For 10 crystals that contain selenium, the minimum optical phonon frequency and band gap were calculated in CP2K 2026.2 with revPBE+D3(BJ). The results are tabulated here.

```
crystal      structure  min. optical phonon at Γ (cm⁻¹)  band gap (eV)
ZnSe          wurtzite                             51.1           1.46
Cd2TeSe            R3m                             25.3           0.32
Zn2Cd3SeS4         R3m                             23.3           0.72
Zn2Hg2SeS3        P3m1                             17.4           0.00
Cd2HgSe2S        I-4m2                             16.9           0.24
InSe          P6_3/mmc                             16.8           0.43
Cd3Hg2SeS4         R3m                             14.9           0.18
CdHgTeSe          P3m1                             11.7           0.00
SiSe2           rutile                            -86.3           0.00
GaIn2Cu3Se6      P-4m2                           -213.6           0.00
```

The 3 crystals that contain zinc have a mean band gap of 0.73 eV, the others one of 0.17 eV. A higher minimum optical phonon frequency mostly goes with a larger band gap in this table. Compare Zn2Hg2SeS3 and Cd3Hg2SeS4: minimum optical phonon frequency 17.4 cm⁻¹ against 14.9 cm⁻¹, band gap 0.00 eV against 0.18 eV. Despite the higher minimum optical phonon frequency, Zn2Hg2SeS3 has the smaller band gap. Where the phonon table gives a negative frequency, the frequency is imaginary, and the structure is not stable in the form computed. Calculations of this kind say nothing about synthesis. Some of the crystals listed exist only on paper.